# Formation energy, density, volume per atom and band gap across crystals of space group I-4

The table below has 8 crystals of space group I-4 in it. The columns are formation energy, density, volume per atom and band gap. None of it is measured. It all comes from LDA runs in SIESTA. One thing about LDA: it usually gives slightly smaller volumes than measured. The densities are slightly high as a result.

| crystal | formation energy (eV/atom) | density (g/cm³) | volume per atom (Å³) | band gap (eV) |
|---|---|---|---|---|
| AlGaCu2S4 | -0.80 | 4.1 | 18.0 | 1.517 |
| Li4VO4 | -2.33 | 2.2 | 11.9 | 0.000 |
| ZrHfTi2O8 | -3.74 | 6.6 | 10.3 | 3.135 |
| MgCdGe2As4 | -0.14 | 4.9 | 24.6 | 0.182 |
| AlGaCu2Te4 | -0.19 | 5.7 | 26.7 | 0.780 |
| BaCaW2O8 | -3.03 | 6.6 | 14.1 | 4.038 |
| AlGaCu2Se4 | -0.49 | 5.2 | 21.4 | 0.639 |
| Sr2WMoO8 | -2.98 | 5.8 | 13.9 | 3.702 |

- The band gap runs from 0.000 eV for Li4VO4 up to 4.038 eV for BaCaW2O8.
- Now compare the band gap with the density. A larger band gap mostly comes with a higher density.
- But look at AlGaCu2S4 and AlGaCu2Se4. AlGaCu2S4 has the larger band gap, 1.517 eV against 0.639 eV. Yet its density is lower: 4.1 g/cm³ against 5.2 g/cm³.